# Longitudinal speed of sound, transverse speed of sound, shear modulus and bulk modulus of crystals of space group P4/mmm

For 10 crystals of space group P4/mmm, longitudinal speed of sound, transverse speed of sound, shear modulus and bulk modulus were calculated with EAM in LAMMPS 22 Jul 2025, and the table gives the results.

```
crystal   longitudinal speed of sound (km/s)  transverse speed of sound (km/s)  shear modulus (GPa)  bulk modulus (GPa)
Co2Ni9Pt                               5.271                             2.698                76.33                 190
NiCu2Pt                                4.375                             2.088                58.96                 180
FeCo2Cu                                4.975                             2.460                52.08                 144
CoCu5                                  4.766                             2.413                51.85                 133
CoAu                                   4.000                             1.794                48.74                 177
FeAuPd6                                4.480                             1.962                48.64                 189
Fe6PdPt                                4.368                             2.008                42.80                 148
NiAg3                                  3.988                             1.900                36.08                 111
ZrCu2Pd                                4.543                             1.952                34.46                 141
Al5Ag3                                 4.950                             2.244                28.69                 101
```

At the ends of the transverse speed of sound range stand CoAu, with 1.794 km/s, and Co2Ni9Pt, with 2.698 km/s. Where the transverse speed of sound is higher, the longitudinal speed of sound is mostly higher too. An exception is NiCu2Pt. Its transverse speed of sound, 2.088 km/s, is higher than that of ZrCu2Pd, 1.952 km/s, but its longitudinal speed of sound, 4.375 km/s, is lower than the 4.543 km/s of ZrCu2Pd. The transverse speed of sound averages 2.341 km/s among the 4 crystals that contain cobalt and 2.026 km/s among the rest.